Results for crystals of space group P6_222: lattice parameter a and density

Listed below are the lattice parameter a and density of 7 crystals of space group P6_222. The numbers come from calculations with LDA as the method and the unnamed code as the code. The mean atomic mass is given for reference and is obtained from the formula alone.

```
crystal  mean atomic mass (u)  a (Å)  density (g/cm³)
SiO2                       20  5.038            2.464
MoC2                       40  4.028            7.891
MoSi2                      51  4.551            6.470
TaVSi4                     57  4.628            7.210
MoSn2                     111  5.143            9.863
WSn2                      140  5.139           12.437
MoPb2                     170  5.403           13.439
```

- As a rule, where the lattice parameter a is larger, the mean atomic mass is higher too.
- SiO2 and MoSi2 go against this tendency: SiO2 has the larger lattice parameter a (5.038 Å against 4.551 Å), yet its mean atomic mass is lower, 20 u against 51 u.
- No crystal here exceeds MoPb2 in lattice parameter a, which reaches 5.403 Å, and none falls below MoC2, which comes to 4.028 Å.